### Volume per atom and maximum atomic spin moment of crystals of four elements

PBE calculations in VASP give the volume per atom and maximum atomic spin moment of the 8 crystals of four elements listed here.

<table>
<tr><th>crystal</th><th>structure</th><th>volume per atom (Å³)</th><th>max. spin moment of an atom (μB)</th></tr>
<tr><td>Mn3Pt5SnSb</td><td>R-3m</td><td>16.7</td><td>3.90</td></tr>
<tr><td>Ba2ZrRuO6</td><td>Fm-3m</td><td>14.1</td><td>1.39</td></tr>
<tr><td>Ta3VCu3Pt9</td><td>P-6m2</td><td>15.3</td><td>2.18</td></tr>
<tr><td>La2MnAlO6</td><td>R-3</td><td>11.7</td><td>3.57</td></tr>
<tr><td>LuFe5Ni4Mo3</td><td>Cm</td><td>13.2</td><td>2.24</td></tr>
<tr><td>Mn19Cr4B2C4</td><td>Imm2</td><td>9.8</td><td>2.24</td></tr>
<tr><td>VCrPd3Bi4</td><td>P6_3/mmc</td><td>21.4</td><td>2.74</td></tr>
<tr><td>VAl12Pd12Pt</td><td>R-3</td><td>14.8</td><td>1.85</td></tr>
</table>

The maximum atomic spin moment is largest for Mn3Pt5SnSb and smallest for Ba2ZrRuO6, at 3.90 μB and 1.39 μB. Across this table, maximum atomic spin moment and volume per atom are not clearly related.